Below you will find 13 cadmium-doped crystals. Their substitution energy, maximum gap near the Fermi level and distance to the site's neighbours were computed with PBEsol in VASP.

```
crystal    crystal structure                                                                defect  substitution energy (eV)  max. gap near the Fermi level (eV)  mean distance to neighbours (Å)
Ga5InP6                 Pmm2                                            Cd-doped, cell of 24 atoms                       1.5                                0.95                           2.4923
Al5As4P                  R3m                                            Cd-doped, cell of 30 atoms                       1.6                                0.99                           2.5889
Ga3InN4                 P3m1                                            Cd-doped, cell of 32 atoms                       3.5                                0.58                           2.1697
Ba2AlSbO6              Fm-3m                                            Cd-doped, cell of 40 atoms                       6.8                                1.63                           2.1388
NaScO2                  R-3m  Cd-doped, +4.5% biaxial strain in the (0001) plane, cell of 28 atoms                       3.2                                2.69                           2.5616
Zn2TeSe                 P3m1                                            Cd-doped, cell of 36 atoms                       0.0                                0.50                           2.6868
Al2SiO5                  P-1                                            Cd-doped, cell of 32 atoms                       7.7                                4.46                           2.1570
Na3AgO                 Pm-3m                                            Cd-doped, cell of 35 atoms                       0.0                                0.28                           3.3464
AlGa2N3                 Immm                                            Cd-doped, cell of 30 atoms                       3.3                                1.25                           2.2428
Mg3TeSeS                P3m1                                            Cd-doped, cell of 24 atoms                       1.4                                1.22                           2.6174
AlInAs2                P-4m2                                            Cd-doped, cell of 32 atoms                       0.8                                0.61                           2.6017
InAlN2                  P3m1                                            Cd-doped, cell of 36 atoms                       4.5                                0.96                           2.2516
SrMg2Sb2               P-3m1                                            Cd-doped, cell of 30 atoms                       0.6                                0.82                           2.8949
```

Among these crystals, Cd-doped Al2SiO5 has the largest maximum gap near the Fermi level (4.46 eV) and Cd-doped Na3AgO the smallest (0.28 eV). If you compare pairs of crystals, the one with the higher substitution energy mostly also has the larger maximum gap near the Fermi level.

Compare Cd-doped Ga3InN4 with Cd-doped Mg3TeSeS: Cd-doped Ga3InN4 has a higher substitution energy (3.5 eV versus 1.4 eV), and still its maximum gap near the Fermi level of 0.58 eV is smaller than the 1.22 eV of Cd-doped Mg3TeSeS. Cd-doped InAlN2 is also an exception when compared with Cd-doped NaScO2. Its substitution energy is higher, 4.5 eV compared with 3.2 eV, while its maximum gap near the Fermi level is smaller, 0.96 eV compared with 2.69 eV. Taking only the 4 crystals that contain oxygen, the mean maximum gap near the Fermi level comes to 2.27 eV. The rest of the table gives 0.88 eV.

We consider neutral defects only, with energies for atoms exchanged with the pure elements.